**The Debye temperature and mean nearest-neighbour distance of crystals with the cubic perovskite structure**

The following table gathers calculated Debye temperature and mean nearest-neighbour distance for 13 crystals with the cubic perovskite structure. The calculations were performed in the chgnet package at the CHGNet 0.3.0 level.

| crystal | elastic Debye temperature (K) | mean nearest-neighbour distance (Å) |
|---|---|---|
| MgVO3 | 524.6 | 2.057 |
| CaSnO3 | 521.7 | 2.202 |
| SrZrO3 | 475.8 | 2.273 |
| SrSnO3 | 466.4 | 2.228 |
| MgSnO3 | 464.8 | 2.181 |
| BaZrO3 | 454.9 | 2.304 |
| BaRuO3 | 395.9 | 2.198 |
| SnPbO3 | 346.4 | 2.234 |
| BaTaO3 | 318.5 | 2.237 |
| CsMnF3 | 277.7 | 2.370 |
| BaMoO3 | 251.8 | 2.250 |
| CsGeCl3 | 188.7 | 2.899 |
| CsGeBr3 | 122.5 | 3.032 |

The mean nearest-neighbour distance is largest for CsGeBr3, with 3.032 Å, and smallest for MgVO3, with 2.057 Å. In most cases, the crystal with the higher Debye temperature of a given pair is the one with the smaller mean nearest-neighbour distance. The tendency does not hold for SrZrO3 and BaRuO3. Although the Debye temperature of SrZrO3 is higher (475.8 K as against 395.9 K), its mean nearest-neighbour distance of 2.273 Å is larger than the 2.198 Å of BaRuO3.